The following table holds calculated values of the volume per atom, product of resistivity and mean free path and formation energy for 16 crystals of three elements. The calculations were done with PBEsol in Quantum ESPRESSO 7.5. No calculation was needed for the mean atomic mass, since it follows from the formula.

<table>
<tr><th>crystal</th><th>structure</th><th>volume per atom (Å³)</th><th>resistivity × mean free path (×10⁻¹⁶ Ω m²)</th><th>mean atomic mass (u)</th><th>formation energy (eV/atom)</th></tr>
<tr><td>NiCuRu</td><td>P3m1</td><td>11.87</td><td>6.25</td><td>74.4</td><td>0.18</td></tr>
<tr><td>Ag2RhIr</td><td>P3m1</td><td>15.11</td><td>7.95</td><td>127.7</td><td>0.16</td></tr>
<tr><td>TiTaCu2</td><td>Pmmm</td><td>14.03</td><td>6.55</td><td>89.0</td><td>0.02</td></tr>
<tr><td>Cu2PdH2</td><td>I4/mmm</td><td>8.58</td><td>11.18</td><td>47.1</td><td>0.00</td></tr>
<tr><td>TiTaGe2</td><td>Pmmm</td><td>15.83</td><td>9.23</td><td>93.5</td><td>−0.26</td></tr>
<tr><td>NbRuSi</td><td>half-Heusler</td><td>16.73</td><td>7.57</td><td>74.0</td><td>−0.33</td></tr>
<tr><td>TiTaAl2</td><td>I4/mmm</td><td>15.97</td><td>10.38</td><td>70.7</td><td>−0.34</td></tr>
<tr><td>NiPdSi4</td><td>P4/mmm</td><td>14.43</td><td>12.59</td><td>46.2</td><td>−0.34</td></tr>
<tr><td>Li2PdH2</td><td>I4/mmm</td><td>9.56</td><td>33.08</td><td>24.5</td><td>−0.46</td></tr>
<tr><td>ZrNbC</td><td>R3m</td><td>15.20</td><td>11.00</td><td>65.4</td><td>−0.58</td></tr>
<tr><td>TaMoN</td><td>P3m1</td><td>12.63</td><td>6.78</td><td>97.0</td><td>−0.60</td></tr>
<tr><td>ScIrSi3</td><td>I4mm</td><td>16.03</td><td>18.98</td><td>64.3</td><td>−0.68</td></tr>
<tr><td>TiAlRu2</td><td>Heusler</td><td>13.66</td><td>8.02</td><td>69.2</td><td>−0.73</td></tr>
<tr><td>Ti2AlC</td><td>R3m</td><td>13.62</td><td>18.30</td><td>33.7</td><td>−0.75</td></tr>
<tr><td>HfNi2Si2</td><td>I4/mmm</td><td>13.23</td><td>9.69</td><td>70.4</td><td>−0.82</td></tr>
<tr><td>Sc2TeSe</td><td>R-3m</td><td>21.95</td><td>21.27</td><td>74.1</td><td>−1.45</td></tr>
</table>

Where the mean atomic mass is higher, the product of resistivity and mean free path is mostly smaller. This does not hold for Sc2TeSe and ZrNbC. The mean atomic mass of Sc2TeSe is higher (74.1 u against 65.4 u), but its product of resistivity and mean free path is larger, at 21.27 ×10⁻¹⁶ Ω m² against 11.00 ×10⁻¹⁶ Ω m². Another case of this kind is given by Ag2RhIr and NiCuRu. The mean atomic mass of Ag2RhIr is higher, at 127.7 u against 74.4 u, but the product of resistivity and mean free path of Ag2RhIr is larger, with 7.95 ×10⁻¹⁶ Ω m² compared with 6.25 ×10⁻¹⁶ Ω m² for NiCuRu. A mean product of resistivity and mean free path of 18.95 ×10⁻¹⁶ Ω m² is found for the 3 crystals that contain palladium, compared with 10.92 ×10⁻¹⁶ Ω m² for the rest. The product of resistivity and mean free path is largest for Li2PdH2 (33.08 ×10⁻¹⁶ Ω m²) and smallest for NiCuRu (6.25 ×10⁻¹⁶ Ω m²).